In the table that follows, 9 crystals of space group P-43m are listed together with their mean nearest-neighbour distance, band gap and formation energy, as calculated with AM05 in VASP 6.6.1. The mean atomic mass is included for comparison. It is obtained from the formula rather than from the calculations.

```
crystal      mean nearest-neighbour distance (Å)  band gap (eV)  mean atomic mass (u)  formation energy (eV/atom)
Zr4PdPt3Ge4                               2.6431          1.008                112.26                       −0.96
Hf4PdPt3Ge4                               2.6270          0.929                141.34                       −0.92
Ti4PdPt3Ge4                               2.5500          0.860                 97.80                       −0.82
VCu3Se4                                   2.3582          0.833                 69.68                       −0.47
Si3Ge4Sn                                  2.4522          0.236                 61.69                        0.06
In7Au4Sb                                  2.8380          0.000                142.78                       −0.22
Mg3Ni3As4                                 2.4303          0.000                 54.87                       −0.28
BeCu3S4                                   2.1368          0.000                 40.99                       −0.33
Mg3Cu3As4                                 2.4899          0.000                 56.32                       −0.12
```

Crystals with a larger band gap tend to have a lower formation energy. An exception is provided by Si3Ge4Sn and Mg3Ni3As4. The band gap is larger for Si3Ge4Sn, at 0.236 eV compared with 0.000 eV, yet the formation energy of Si3Ge4Sn is higher, at 0.06 eV/atom compared with −0.28 eV/atom.